For 8 crystals that contain arsenic, I calculated the formation energy and volume per atom with PBE in VASP 6.6.1. The results are in the table below. The column for mean atomic mass requires no calculation, since it follows from the formula. As a rule, PBE overestimates volumes a little, so the densities it gives are slightly below the measured values.

```
crystal	formation energy (eV/atom)	volume per atom (Å³)	mean atomic mass (u)
Ta5As4 (I4/m)	-0.512	18.75	133.8
BaSnAsI (Pmm2)	-0.675	50.88	114.5
Ni2PbAs (Pnma)	-0.058	16.60	99.9
In4SbAsP2 (P-42m)	-0.171	29.62	89.7
Ni4GeAs8 (I4_1/a)	-0.048	17.46	69.8
PrFe3Ni6As5 (Ama2)	-0.358	14.43	69.0
Nb5MoAs3C3 (P3m1)	-0.414	14.25	68.4
Ca2Co12As7 (P-3)	-0.375	13.52	62.5
```

At 50.88 Å³, the volume per atom of BaSnAsI is the largest in the table. That of Ca2Co12As7, at 13.52 Å³, is the smallest. The mean atomic mass and the volume per atom tend to rise together: crystals with a higher mean atomic mass mostly show a larger volume per atom. For Ta5As4 and BaSnAsI the tendency is reversed. The mean atomic mass is 133.8 u for Ta5As4 and 114.5 u for BaSnAsI, while the volume per atom is 18.75 Å³ and 50.88 Å³, so that the volume per atom of Ta5As4 is smaller despite its higher mean atomic mass.